The change in volume per atom, distance to the site's neighbours and substitution energy of point defects in crystals that contain selenium

For 10 point defects in crystals that contain selenium, the following table gives the change in volume per atom, distance to the site's neighbours and substitution energy. All values were calculated with PET-MAD-S 1.6, using UPET 0.3.1.

```
crystal,crystal structure,defect,change in volume (%),mean distance to neighbours (Å),substitution energy (eV)
Ti3Se4,P6_3/m,"Mo-doped, cell of 28 atoms",-1.0,2.5993,2.1
In2CuAsSe2,I-4m2,"Sb-doped, cell of 30 atoms",1.3,2.6467,1.5
Zn4Hg2Te3Se3,P3m1,"Bi-doped, cell of 36 atoms",0.3,2.6606,1.7
Bi2Se,I4_1/amd,"P-doped, cell of 24 atoms",0.9,2.7487,1.1
InCuSe2,I-42d,"Bi-doped, cell of 32 atoms",1.6,2.8207,1.6
CdSnSe2,P4/mmm,"Sb-doped, cell of 32 atoms",1.5,2.9478,1.4
SnSe,rock salt,"Ga-doped, cell of 32 atoms",-1.3,3.0042,0.2
Ge4Sn3Te6Se,Cm,"Ga-doped, cell of 42 atoms",-0.3,3.0925,-0.4
SnPb2TeSe2,Immm,"Na-doped, cell of 30 atoms",-0.5,3.1253,-1.7
Cs2SeBr6,Fm-3m,"Sr-doped, cell of 36 atoms",-1.5,3.6680,-1.5
```

On the whole, the distance to the site's neighbours is smaller where the substitution energy is higher, though the tendency is not without exceptions. Not every pair fits, however. For Bi-doped Zn4Hg2Te3Se3 and Sb-doped In2CuAsSe2 the substitution energy is 1.7 eV and 1.5 eV, and the distance to the site's neighbours is 2.6606 Å and 2.6467 Å, so the higher substitution energy here goes with the larger distance to the site's neighbours. If we separate the 4 crystals that contain tin from the rest, we find a mean substitution energy of -0.1 eV for them and of 1.1 eV for the others. The defect energies are for neutral defects, with atoms exchanged with the pure elements.